**Distance to the site's neighbours and change in volume per atom of point defects in crystals that contain indium**

The table below lists the distance to the site's neighbours and change in volume per atom of 19 point defects in crystals that contain indium. I calculate all values with PBE in Quantum ESPRESSO.

| crystal | crystal structure | defect | mean distance to neighbours (Å) | change in volume (%) |
|---|---|---|---|---|
| AlIn5N6 | R3 | Se-doped, cell of 24 atoms | 2.586 | 6.84 |
| ScGa2InO6 | P-3m1 | P-doped, cell of 30 atoms | 2.537 | 6.82 |
| In2SbP | Pmm2 | 25% Te | 2.958 | 2.06 |
| GaIn5As4P2 | Pm | Pb-doped, cell of 24 atoms | 2.758 | 1.89 |
| InAgSe2 | I-42d | Pb-doped, cell of 32 atoms | 2.816 | 1.32 |
| YScInN3 | Imm2 | 16.7% C, −1% biaxial strain in the (100) plane | 2.362 | 1.19 |
| In | bcc | Pb-doped, cell of 32 atoms | 3.360 | 0.89 |
| InAs | I-4m2 | 25% Cd, −3% biaxial strain in the (001) plane | 2.646 | 0.85 |
| Sc4InN5 | C2/m | C-doped, cell of 30 atoms | 2.285 | 0.84 |
| YIn3N4 | Pm-3m | 6.25% C | 2.385 | 0.55 |
| GaIn3N4 | P3m1 | 6.25% C | 2.177 | 0.41 |
| Ga2In3As2P3 | Cm | Si-doped, cell of 30 atoms | 2.521 | 0.36 |
| InN | zinc blende | Sn-doped, cell of 32 atoms | 2.123 | 0.33 |
| In3Au4Sn | Pmm2 | 25% Ag | 2.978 | 0.03 |
| Al2GaInO6 | R3 | Si-doped, cell of 40 atoms | 1.834 | -0.19 |
| In6SbAs5 | Pm | 16.7% Cd | 2.676 | -0.62 |
| SrIn2 | P6_3/mmc | Ca-doped, cell of 24 atoms | 3.618 | -1.10 |
| GaIn3Se2S2 | Pm | Ge-doped, cell of 32 atoms | 2.614 | -1.70 |
| In2AsN | P3m1 | 25% Cd | 2.229 | -3.02 |

In this table, the distance to the site's neighbours does not follow the change in volume per atom in any clear way. Averaged over the crystals that contain scandium, 3 in all, the change in volume per atom is 2.95 %. For the rest it is 0.56 %. In2AsN with 25% Cd has the smallest change in volume per atom, -3.02 %, and Se-doped AlIn5N6 the largest, 6.84 %.